**Results for films with (111) faces that contain oxygen: minimum direct gap and mean nearest-neighbour distance**

Below are 8 films with (111) faces that contain oxygen with their minimum direct gap and mean nearest-neighbour distance. All values come from PBEsol calculations run in VASP.

| crystal | crystal structure | film | minimum direct gap (eV) | mean nearest-neighbour distance (Å) |
|---|---|---|---|---|
| Li2O(111) | antifluorite | 10.6 Å | 3.024 | 1.982 |
| Na3LiO2(111) | – | 13 Å, Li at the surface | 2.131 | 2.371 |
| CeO2(111) | fluorite | 12.5 Å | 1.983 | 2.315 |
| Na2O(111) | antifluorite | 19.2 Å | 1.690 | 2.395 |
| Cu2O(111) | Pn-3m | 4.9 Å | 0.819 | 1.824 |
| Ag2O(111) | Pn-3m | 8.1 Å | 0.594 | 2.044 |
| KNa3O2(111) | – | 13 Å, K at the surface | 0.550 | 2.424 |
| Na2Li8O5(111) | – | 13 Å, Na at the surface | 0.175 | 2.006 |

In this set, the minimum direct gap does not follow the mean nearest-neighbour distance in any clear way. Of all entries, KNa3O2(111) reaches the largest mean nearest-neighbour distance with 2.424 Å, while Cu2O(111) stays at 1.824 Å, the smallest value listed.